# Crystals that contain selenium and their effective electron mass and effective hole mass

Listed here are 11 crystals that contain selenium together with their effective electron mass and effective hole mass. The calculations used PBEsol+D3(BJ) as implemented in GPAW 26.7.0. The calculations start from structures already relaxed with PBE+D3(BJ). Unlike the other columns, the mean atomic mass needs no calculation beyond the formula.

```
crystal,electron mass (mₑ),hole mass (mₑ),mean atomic mass (u)
GaInSe2 (P-3m1),0.071,0.117,85.62
In4Se3S (P3m1),0.074,0.123,91.03
Bi2Sb2Te2Se3S (R3m),0.138,0.134,118.57
In2SeS (P-6m2),0.087,0.146,85.17
Ga3InSe4 (P3m1),0.083,0.151,79.98
In2SeS (R3m),0.097,0.186,85.17
Ga6In2Se5S3 (P3m1),0.121,0.231,71.19
Ga4Se3S (P3m1),0.127,0.237,68.48
Bi2SeS2 (Pm),0.176,0.265,112.21
Ga4TeSe2S (P3m1),0.110,0.269,74.56
Al4TeSe2S (P3m1),0.442,0.305,53.19
```

Effective electron mass ranges from 0.071 mₑ for GaInSe2 up to 0.442 mₑ for Al4TeSe2S. On the whole, effective electron mass follows effective hole mass: where the effective hole mass is larger, the effective electron mass tends to be larger.

Compare In2SeS (R3m) with Bi2Sb2Te2Se3S. In2SeS (R3m) has the larger effective hole mass, 0.186 mₑ against 0.134 mₑ, and still its effective electron mass of 0.097 mₑ is smaller than the 0.138 mₑ of Bi2Sb2Te2Se3S. Likewise, Ga4TeSe2S has a larger effective hole mass than Ga4Se3S, 0.269 mₑ compared with 0.237 mₑ, while its effective electron mass is smaller, with 0.110 mₑ for Ga4TeSe2S and 0.127 mₑ for Ga4Se3S. For the 3 entries that contain tellurium, the mean effective electron mass comes to 0.230 mₑ, while the rest come to 0.104 mₑ.